### Elastic constant C11 and minimum optical phonon frequency for a set of crystals that contain nickel

Listed here are 8 crystals that contain nickel together with their elastic constant C11 and minimum optical phonon frequency. The calculations used PET-OMat-S as implemented in UPET.

| crystal | structure | C11 (GPa) | min. optical phonon at Γ (cm⁻¹) |
|---|---|---|---|
| FeCo2Ni | P4/mmm | 235.9 | 184 |
| NiCu2Ag3Sn2 | R3m | 95.4 | 25 |
| Ni6AuHg | P-6m2 | 222.1 | 65 |
| NiMo | P4/mmm | 403.1 | 176 |
| LaNi3Sn2 | P6/mmm | 146.3 | -51 |
| In3NiPd | P3m1 | 128.0 | 88 |
| Al3Ni2Ag | P4/mmm | 184.1 | 74 |
| NiRu2Mo | P-6m2 | 379.6 | 104 |

Elastic constant C11 ranges from 95.4 GPa for NiCu2Ag3Sn2 up to 403.1 GPa for NiMo. On the whole, minimum optical phonon frequency follows elastic constant C11: where the elastic constant C11 is higher, the minimum optical phonon frequency tends to be higher. Compare Ni6AuHg with In3NiPd. Ni6AuHg has the higher elastic constant C11, 222.1 GPa against 128.0 GPa, and still its minimum optical phonon frequency of 65 cm⁻¹ is lower than the 88 cm⁻¹ of In3NiPd. A negative phonon frequency in this table marks an imaginary mode, and such a mode shows that the structure is not stable in this form.